### Table of band gaps for crystals with the cubic perovskite structure

I used PySCF with PBEsol+D3(BJ) to calculate the band gaps of 6 crystals with the cubic perovskite structure. The table collects the results. I had relaxed the crystal structures with PBEsol before these calculations. The column with the mean atomic mass is taken from the formula, not from the calculations.

```
crystal  mean atomic mass (u)  band gap (eV)
BaLiF3                   40.3           6.59
BaAgF3                   60.4           0.00
LaAlO3                   42.8           3.23
CsPbBr3                 116.0           1.57
BaNaF3                   43.5           6.10
KBaF3                    46.7           4.39
```

The band gap ranges from 0.00 eV for BaAgF3 to 6.59 eV for BaLiF3. In most pairs of crystals, the one with the larger band gap has the lower mean atomic mass. One deviation concerns CsPbBr3 and BaAgF3: with 1.57 eV against 0.00 eV, CsPbBr3 has the larger band gap, yet its mean atomic mass, 116.0 u, is higher than the 60.4 u of BaAgF3.